Below are the density, formation energy and band gap of 11 crystals of four elements. Each value comes from an r2SCAN calculation carried out in VASP.

| crystal | density (g/cm³) | formation energy (eV/atom) | band gap (eV) |
|---|---|---|---|
| In3CuSb2S2 (P-4m2) | 5.4 | -0.35 | 0.00 |
| ZrHfTi2Si8 (Cm) | 5.3 | -0.57 | 0.00 |
| Al6As3PN2 (P31m) | 3.5 | -0.71 | 0.18 |
| TiTaVC3 (Imm2) | 8.6 | -0.80 | 0.00 |
| Al4CoPtRu2 (Cmmm) | 8.9 | -0.82 | 0.00 |
| Mg2Zn4Se3S3 (P3m1) | 4.0 | -1.09 | 2.27 |
| Y3Al3Ga2N8 (P3m1) | 4.6 | -1.24 | 1.87 |
| TiNbVN3 (P3m1) | 6.7 | -1.43 | 0.00 |
| HfSi2PbO8 (P3) | 3.8 | -2.52 | 2.33 |
| CaNbVO6 (Cm) | 4.0 | -2.99 | 2.86 |
| Mg2ZnCoF8 (P-1) | 4.0 | -3.16 | 1.95 |

The highest density belongs to Al4CoPtRu2 (8.9 g/cm³) and the lowest to Al6As3PN2 (3.5 g/cm³). The band gap and the density largely run against each other: a larger band gap usually comes with a lower density. Not every pair fits, however. Compared with Al6As3PN2, Mg2Zn4Se3S3 has the larger band gap, 2.27 eV against 0.18 eV, and still its density of 4.0 g/cm³ is higher than the 3.5 g/cm³ of Al6As3PN2. If we separate the 3 crystals that contain titanium from the rest, their mean density is 6.9 g/cm³, compared with 4.8 g/cm³ for the rest.